The table below lists the elastic constant C12 and volume per atom of 10 crystals that contain lead, calculated with PET-MAD-S 1.6 in UPET.

| crystal | structure | C12 (GPa) | volume per atom (Å³) |
|---|---|---|---|
| Li2PbBiP | P4mm | 17 | 24.652 |
| GePb5C2 | R3m | 30 | 25.859 |
| Si5Pb3 | P3m1 | 32 | 26.769 |
| CdPbTe2 | R-3m | 34 | 31.453 |
| ZnPbTe2 | R-3m | 39 | 28.774 |
| Ag2Pb | antifluorite | 50 | 24.923 |
| Si7Pb | I-42m | 53 | 22.236 |
| LiBe2GePb | P4/nmm | 63 | 16.792 |
| Si4SnPbC4 | P3m1 | 79 | 14.829 |
| CuPt2Pb | Heusler | 161 | 16.533 |

- In general, a higher elastic constant C12 is accompanied by a smaller volume per atom.
- Not all crystals follow this pattern. The elastic constant C12 is higher for ZnPbTe2 (39 GPa) than for Li2PbBiP (17 GPa), whereas the volume per atom of ZnPbTe2 (28.774 Å³) is larger than that of Li2PbBiP (24.652 Å³).
- CdPbTe2 and GePb5C2 likewise do not follow the tendency. With 34 GPa, the elastic constant C12 of CdPbTe2 is higher than the 30 GPa of GePb5C2, but its volume per atom (31.453 Å³) is larger than that of GePb5C2 (25.859 Å³).
- The highest elastic constant C12 in the table is that of CuPt2Pb, at 161 GPa, whereas Li2PbBiP, at 17 GPa, has the lowest.